## Calculated work function and density of states near the Fermi level for films with (110) faces

Using GPAW with LDA, the work function and density of states near the Fermi level were calculated for 9 films with (110) faces. The table shows the results. Before these calculations, the structures had been relaxed with another method, PBEsol.

```
crystal       crystal structure                    film  work function (eV)  DOS within 0.2 eV of the Fermi level (states/eV per atom)
VIr(110)                      –  8 Å, Ir at the surface                5.10                                                        1.3
MoB4(110)                  Immm                  10.1 Å                5.32                                                        0.2
Sc2ZnPb(110)             P4/mmm                   7.4 Å                4.19                                                        1.0
ReWMo(110)                    –  9 Å, Re at the surface                5.18                                                        1.0
PtIr4(110)                 I4/m                   8.6 Å                5.52                                                        1.2
Al3Rh(110)               P4/mmm                   8.0 Å                4.73                                                        0.5
Li2AgPb(110)              F-43m                   7.0 Å                4.13                                                        0.4
MnAu4(110)                 I4/m                  13.7 Å                5.07                                                        0.4
YAl(110)              CsCl type                  15.1 Å                3.59                                                        0.5
```

Of all the crystals listed, PtIr4(110) has the largest work function (5.52 eV) and YAl(110) the smallest (3.59 eV). Comparing the work function with the density of states near the Fermi level does not reveal any clear pattern here. With almost equal work function, 4.19 eV for Sc2ZnPb(110) and 4.13 eV for Li2AgPb(110), the two crystals still differ clearly in density of states near the Fermi level, 1.0 states/eV per atom against 0.4 states/eV per atom.